# Band gap, effective electron mass and effective hole mass of sheets that contain tin

Calculations with PBE in GPAW provide the band gap, effective electron mass and effective hole mass of 6 sheets that contain tin, which are given in the table below. The crystal structures had been relaxed with PBEsol before these calculations.

| crystal | band gap (eV) | electron mass (mₑ) | hole mass (mₑ) |
|---|---|---|---|
| Ge5SnSe3O3 | 1.5 | 1.413 | 0.7 |
| Hf2SnS3O3 | 1.3 | 1.142 | 0.4 |
| Hf2SnS5O | 1.1 | 0.394 | 0.3 |
| Hf2SnS6 | 1.0 | 0.453 | 0.4 |
| Ge5SnTe3Se3 | 0.7 | 0.112 | 0.1 |
| ZrPtSn2Se4S4 | 0.6 | 0.402 | 0.4 |

- In general, a larger band gap goes together with a larger effective electron mass.
- Hf2SnS5O and Hf2SnS6 form an exception: with band gap values of 1.1 eV and 1.0 eV, the effective electron mass of Hf2SnS5O (0.394 mₑ) is smaller than that of Hf2SnS6 (0.453 mₑ).
- For the 3 crystals that contain oxygen, the band gap averages 1.3 eV, against 0.8 eV for the other crystals.